### Crystals of the Cu3Au type: lattice parameter a and Debye temperature

For 12 crystals of the Cu3Au type, I calculated the lattice parameter a and Debye temperature with PET-OMat-S in UPET 0.3.1. The results are in the table below. The mean atomic mass is simply derived from the formula and is not a calculated result.

| crystal | a (Å) | mean atomic mass (u) | elastic Debye temperature (K) |
|---|---|---|---|
| Pt3Pb | 4.128 | 198 | 190.0 |
| AuPt3 | 4.011 | 196 | 184.7 |
| CuAu3 | 4.039 | 164 | 158.6 |
| ScPt3 | 4.004 | 158 | 296.4 |
| La3Sn | 5.042 | 134 | 183.2 |
| CaSn3 | 4.774 | 99 | 164.3 |
| Cd3Ni | 4.176 | 99 | 168.4 |
| ZrRu3 | 3.962 | 99 | 368.2 |
| Co3Ru | 3.586 | 69 | 472.2 |
| Fe3Ge | 3.633 | 60 | 404.9 |
| MnCo3 | 3.457 | 58 | 585.8 |
| ZrAl3 | 4.109 | 43 | 500.8 |

There is a general tendency for the lattice parameter a to be smaller where the Debye temperature is higher. For La3Sn and CuAu3 the tendency is reversed. The Debye temperature is 183.2 K for La3Sn and 158.6 K for CuAu3, while the lattice parameter a is 5.042 Å and 4.039 Å, so that the lattice parameter a of La3Sn is larger despite its higher Debye temperature. Of the crystals in the table, MnCo3 has the highest Debye temperature, at 585.8 K, and CuAu3 has the lowest Debye temperature, at 158.6 K.